We calculate the gap between filled and empty levels and maximum atomic spin moment of 10 point defects in crystals that contain titanium. We use LDA and run the calculations in SIESTA 5.4.2. The table below shows the results. PBEsol provides the relaxed structures. The calculations here start from them.

```
crystal,crystal structure,defect,gap between filled and empty levels (eV),max. spin moment of an atom (μB)
HfTiO4,P2_1,"Ti vacancy, cell of 23 atoms",0.000,0.908
BaSrZrTiO6,P4_2/m,"V-doped, cell of 40 atoms",0.000,0.777
Ba2SrTi3O9,P4mm,"O vacancy (site 4 of 6), cell of 29 atoms",0.000,0.001
BaTiO3,P4mm,"Ti vacancy, cell of 39 atoms",0.000,0.538
Hf3TiO8,I-42m,"H interstitial, cell of 25 atoms",0.000,0.527
TiSiO4,C2,4.17% N,0.109,0.687
TiSeS,–,"8.33% Fe, sheet",0.237,1.353
PbTiO3,P4mm,12.5% Ga,0.305,0.499
HfTi3O8,C222,"N-doped, cell of 36 atoms",0.581,0.688
Li8TiO6,P6_3cm,"F interstitial, cell of 31 atoms",0.999,0.468
```

TiSiO4 with 4.17% N and N-doped HfTi3O8 match closely in maximum atomic spin moment, at 0.687 μB and 0.688 μB. In gap between filled and empty levels they differ clearly, with 0.109 eV and 0.581 eV. In this table the maximum atomic spin moment and the gap between filled and empty levels show no clear relation. Group the crystals. Those that contain barium (3 of them) average 0.000 eV in gap between filled and empty levels. The remaining ones average 0.319 eV.